Table of effective hole mass, effective electron mass and band gap for crystals that contain aluminium

For 17 crystals that contain aluminium, the table gives the effective hole mass, effective electron mass and band gap as calculated with AM05 in SIESTA. Before these calculations, we relax the crystal structures with PBEsol. The formula fixes the mean atomic mass, so no calculation enters it.

```
crystal       structure  hole mass (mₑ)  electron mass (mₑ)  mean atomic mass (u)  band gap (eV)
Al2InSb2As        I-4m2            0.11               0.055                  81.2          0.462
LaAlSe3            R-3c            0.30               0.696                  80.6          0.705
AlBiS3           P2_1/m            0.48               0.404                  66.4          1.399
AlGa3In2P6         P3m1            0.28               0.177                  54.3          0.844
AlGa2In3N6         P31m            0.28               0.101                  49.6          0.671
Al2GaIn3N6         P31m            0.36               0.131                  46.0          0.891
BaAlGaCl2O3       P-62c            0.88               0.362                  44.1          3.200
Al2Ga3InAsN5         P3            0.69               0.167                  43.6          1.426
LaAlO3            P-3m1            1.43               0.439                  42.8          2.055
Al2Ga3InN6         P31m            0.49               0.206                  38.5          2.197
ScAlInN3           Imm2            0.50               0.499                  38.1          1.818
CaHfAl2O6          Imm2            1.15               1.112                  36.9          4.118
AlGa2N3              Cm            0.52               0.219                  34.7          2.676
AlGaO3             C2/m            4.16               0.312                  28.9          3.247
AlGaO3              R32            1.76               0.326                  28.9          3.940
ScAl2GaN4          R-3m            0.68               0.448                  28.1          1.177
Al2BP3            I-4m2            0.34               0.325                  26.3          0.768
```

The effective hole mass is largest for AlGaO3 (C2/m) and smallest for Al2InSb2As: 4.16 mₑ against 0.11 mₑ. Where the effective hole mass is larger, the band gap tends to be larger too. Al2Ga3InAsN5 and Al2Ga3InN6 break the tendency. The effective hole mass is larger for Al2Ga3InAsN5 (0.69 mₑ, against 0.49 mₑ), while the band gap is smaller for Al2Ga3InAsN5 (1.426 eV, against 2.197 eV). Another exception appears when we compare LaAlO3 with BaAlGaCl2O3. Although LaAlO3 shows the larger effective hole mass (1.43 mₑ against 0.88 mₑ for BaAlGaCl2O3), its band gap is smaller, with 2.055 eV against 3.200 eV. On average, the effective hole mass is 1.88 mₑ for the 5 crystals that contain oxygen and 0.42 mₑ for the others.